For 8 crystals of space group P2_1/c that contain oxygen, the table gives the volume per atom and bulk modulus as calculated with MACE-MPA-0 in MACE. The column of mean atomic mass is derived from the formula rather than calculated.

| crystal | volume per atom (Å³) | mean atomic mass (u) | bulk modulus (GPa) |
|---|---|---|---|
| La2LuYO6 | 15.06 | 63.77 | 139 |
| Ca2GeO4 | 14.92 | 30.97 | 71 |
| La2ScInO6 | 13.96 | 53.36 | 150 |
| La2ScGaO6 | 12.84 | 48.85 | 159 |
| La2ScAlO6 | 12.29 | 44.58 | 173 |
| TaRuO4 | 10.56 | 57.67 | 250 |
| MgSc2GeO6 | 10.34 | 28.28 | 160 |
| NbGaO4 | 10.32 | 37.77 | 213 |

Where the volume per atom is larger, the bulk modulus is mostly lower. A counterexample is La2LuYO6, whose volume per atom of 15.06 Å³ is larger than the 14.92 Å³ of Ca2GeO4, while its bulk modulus, 139 GPa, is higher than the 71 GPa found for Ca2GeO4. In the series La2ScAlO6 173 GPa, La2ScGaO6 159 GPa, La2ScInO6 150 GPa, one element descends its group and the bulk modulus declines steadily.